## Crystals that contain copper: density, volume per atom and density of states near the Fermi level

The density, volume per atom and density of states near the Fermi level given here for 9 crystals that contain copper are computed values. They come from vdW-DF calculations carried out with SIESTA 5.4.2. The mean atomic mass in the table comes from the formula alone. No calculation was needed for it.

```
crystal	density (g/cm³)	volume per atom (Å³)	mean atomic mass (u)	DOS within 0.2 eV of the Fermi level (states/eV per atom)
LaCuAg (P-6m2)	7.0	24.41	103.4	0.754
Al2CuAg (Cm)	5.7	16.32	56.3	0.333
Ti2Cu3IrW2 (I4mm)	11.6	15.11	105.8	0.792
Ti2Cu3RuW2 (I4mm)	10.4	15.06	94.4	0.853
TiCu2Mo (Pmn2_1)	7.7	14.63	67.7	1.184
AlCu (R-3m)	5.2	14.58	45.3	0.331
Ti2NiCu3W2 (I4mm)	10.2	14.55	89.1	1.133
Ti2CoCu3W2 (I4mm)	10.2	14.49	89.1	0.933
ZnCu (CsCl type)	7.8	13.77	64.5	0.253
```

In this table, density and mean atomic mass mostly rise together. A few crystals may depart from this. Ti2NiCu3W2 and LaCuAg run against this trend. Ti2NiCu3W2 has the higher density (10.2 g/cm³ against 7.0 g/cm³). Yet its mean atomic mass is lower, at 89.1 u against 103.4 u. LaCuAg has heavier atoms than Ti2NiCu3W2 but is still the less dense crystal. This follows entirely from the room its atoms take up. The volume per atom of LaCuAg is 24.41 Å³, while that of Ti2NiCu3W2 is 14.55 Å³. Of the crystals listed, 4 contain tungsten. These have a mean density of 10.6 g/cm³, compared with 6.7 g/cm³ for the remainder. Of all crystals listed, Ti2Cu3IrW2 has the highest density (11.6 g/cm³). AlCu has the lowest density (5.2 g/cm³).